Table of volume per atom, formation energy, band gap and maximum zone-centre phonon frequency without LO shift for crystals that contain chlorine

Here we collect the volume per atom, formation energy, band gap and maximum zone-centre phonon frequency without LO shift of 6 crystals that contain chlorine. The values come from calculations with PBE+D4, run in CP2K 2026.2.

```
crystal	structure	volume per atom (Å³)	formation energy (eV/atom)	band gap (eV)	max. phonon at Γ, no LO shift (cm⁻¹)
LiCl	rock salt	16.411	-1.9881	6.463	196
CaCdCl4	P2/m	26.126	-1.8743	3.720	264
AgCl	rock salt	21.277	-0.5340	0.884	114
Hg2PCl	P3m1	28.674	-0.1192	0.000	285
Cd2PCl	P3m1	28.225	-0.3573	0.000	295
CaAg2H2Cl2	P4/mmm	20.686	-0.3838	0.000	1658
```

There is an inverse trend between the formation energy and the band gap. Crystals with a higher formation energy mostly show a smaller band gap. Hg2PCl has the highest formation energy in the table, −0.1192 eV/atom. LiCl has the lowest, −1.9881 eV/atom.

With PBE+D4, band gaps usually come out smaller than in experiment.